Below are calculated change in volume per atom and distance to the site's neighbours for 9 point defects in crystals that contain tantalum. The calculations used r2SCAN+D3(BJ) and ran in the unnamed plane-wave code.

| crystal | crystal structure | defect | change in volume (%) | mean distance to neighbours (Å) |
|---|---|---|---|---|
| TaWSe2S2 | P3m1 | 25% As | -1.3 | 2.77 |
| Ba2LaTaO6 | R-3 | Zr-doped, cell of 40 atoms | 0.8 | 2.09 |
| Ta3B4 | Immm | F-doped, cell of 35 atoms | 1.4 | 2.15 |
| Ta2Si | I4/mcm | Ti-doped, cell of 24 atoms | -0.3 | 2.99 |
| TaBiO4 | P-1 | S-doped, cell of 24 atoms | 3.8 | 2.44 |
| TaGaO4 | P2/c | 12.5% S | 10.6 | 2.40 |
| TaIrO4 | Pmn2_1 | 12.5% Sb | 1.5 | 2.24 |
| TaSe2 | P6_3/mmc | 6.25% Sb | 0.9 | 2.86 |
| TaMo3S8 | P-6m2 | 3.12% N | -0.4 | 2.00 |

At the top for change in volume per atom stands TaGaO4 with 12.5% S, with 10.6 %. At the bottom stands TaWSe2S2 with 25% As, with -1.3 %. Does the distance to the site's neighbours follow the change in volume per atom here? Not in any clear way. Split the table in two. The 4 crystals that contain oxygen average 4.2 % in change in volume per atom, the rest 0.1 %.